Calculated minimum optical phonon frequency, band gap, maximum zone-centre phonon frequency without LO shift and refractive index for crystals that contain aluminium

The values of minimum optical phonon frequency, band gap, maximum zone-centre phonon frequency without LO shift and refractive index below were calculated, not measured. They cover 14 crystals that contain aluminium and were obtained with PBEsol in VASP 6.6.1.

```
crystal            min. optical phonon at Γ (cm⁻¹)  band gap (eV)  max. phonon at Γ, no LO shift (cm⁻¹)  long-wavelength refractive index
LiZnAlF6 (P312)                                144            5.6                                   563                              1.50
ScAl3O6 (P-3m1)                                140            4.1                                   754                              1.92
LaLuAl2O6 (I-42m)                             -154            3.8                                   765                              2.11
LaYAl2O6 (R32)                                 -88            4.5                                   755                              2.12
GaAl3N4 (P-43m)                                243            3.3                                   703                              2.21
LaAlO3 (P-3m1)                                -129            2.0                                   698                              2.22
NbAlO4 (I-4m2)                                 171            1.7                                   699                              2.23
Al2GaBN4 (I-4)                                 282            3.0                                   787                              2.26
AlGaCu2O4 (P-3m1)                               61            1.4                                   775                              2.41
AlS (Pnnm)                                      72            1.8                                   494                              2.46
Sc2AlGaN4 (I-4)                                221            2.7                                   641                              2.50
Al5GaP6 (Pmm2)                                  80            1.4                                   454                              2.95
Al5As4P (R3m)                                   51            1.3                                   434                              3.05
Al4GaAs5 (I-4)                                  98            1.3                                   353                              3.20
```

Sorting by the refractive index roughly sorts the crystals by the band gap in reverse. The tendency does not hold for Sc2AlGaN4 and NbAlO4. Sc2AlGaN4 has a higher refractive index (2.50 vs. 2.23). Its band gap is nonetheless larger (2.7 eV vs. 1.7 eV). The highest refractive index belongs to Al4GaAs5. The lowest belongs to LiZnAlF6. The table lists imaginary phonon frequencies as negative numbers. Any such value means this form of the structure is not stable. Whether all of these crystals can be made is not shown by the calculations. Some exist only on paper.